# Comparison of crystals that contain calcium by calculated volume per atom, Young's modulus, maximum zone-centre phonon frequency without LO shift and density

The volume per atom, Young's modulus, maximum zone-centre phonon frequency without LO shift and density of 13 crystals that contain calcium are listed in the table below. All values were calculated with PET-OMat-S in UPET.

| crystal | volume per atom (Å³) | Young's modulus (GPa) | max. phonon at Γ, no LO shift (cm⁻¹) | density (g/cm³) |
|---|---|---|---|---|
| CaClF (P4/nmm) | 17.7 | 61 | 327.7 | 2.961 |
| Ca3SiTe (P-6m2) | 30.5 | 36 | 317.4 | 3.004 |
| CaCrB2O6 (R-3) | 10.5 | 133 | 1153.6 | 3.308 |
| Ca2MgNiO6 (P4/mmm) | 11.6 | 55 | 714.6 | 3.714 |
| CaCdCu4Sn2S8 (P-42m) | 22.2 | 44 | 339.9 | 4.211 |
| Ca2MnCuO6 (P4/mmm) | 11.1 | 166 | 615.4 | 4.422 |
| CaGa2C2 (P2/m) | 14.9 | 145 | 771.8 | 4.533 |
| Ca2TiRuO6 (P4/mmm) | 11.8 | 206 | 804.0 | 4.567 |
| CaPtB2O6 (R-3) | 11.0 | 127 | 1234.5 | 5.342 |
| CaMnSb2 (I4/mmm) | 25.1 | 48 | 206.3 | 5.595 |
| Ca2ZnBi2 (Ibam) | 30.7 | 37 | 181.7 | 6.095 |
| CaCoNiAs2 (I-4m2) | 16.6 | 105 | 246.1 | 6.148 |
| CaLaPd4Ge4 (C2/m) | 19.6 | 81 | 210.2 | 7.586 |

Across the table, a higher Young's modulus mostly coincides with a smaller volume per atom. Counter to the trend, Ca2TiRuO6 shows a volume per atom of 11.8 Å³, which is larger than the 10.5 Å³ found for CaCrB2O6, even though Ca2TiRuO6 has the higher Young's modulus (206 GPa against 133 GPa). Values of the Young's modulus range from 36 GPa for Ca3SiTe to 206 GPa for Ca2TiRuO6.